Calculated volume per atom, density and band gap for crystals of space group R-3m that contain iodine

Computed values of the volume per atom, density and band gap are given for 7 crystals of space group R-3m that contain iodine. We used PBE+D3(BJ) within CP2K 2026.2.

\begin{tabular}{lrrr}
\hline
crystal & volume per atom (Å³) & density (g/cm³) & band gap (eV) \\
\hline
RbIF2 & 25.4 & 4.1 & 2.404 \\
CsIF2 & 27.8 & 4.4 & 2.404 \\
KIF2 & 23.9 & 3.5 & 2.403 \\
NaIF2 & 22.1 & 3.5 & 2.193 \\
Ca2PI & 28.5 & 3.5 & 1.534 \\
GeBi2I2 & 34.0 & 7.3 & 0.000 \\
Bi2TeI & 37.0 & 7.5 & 0.000 \\
\hline
\end{tabular}

We observe a positive trend between the volume per atom and the density. Exceptions may occur. An exception appears for Ca2PI and RbIF2. Their volumes per atom are 28.5 Å³ and 25.4 Å³, so the volume per atom of Ca2PI is larger. Their densities are 3.5 g/cm³ and 4.1 g/cm³, so the density of Ca2PI is lower. We obtain density as mean atomic mass over volume per atom. A factor of 1.6605 converts u/Å³ to g/cm³. The mean volume per atom is 24.8 Å³ over the 4 crystals that contain fluorine. It is 33.2 Å³ over the remaining crystals.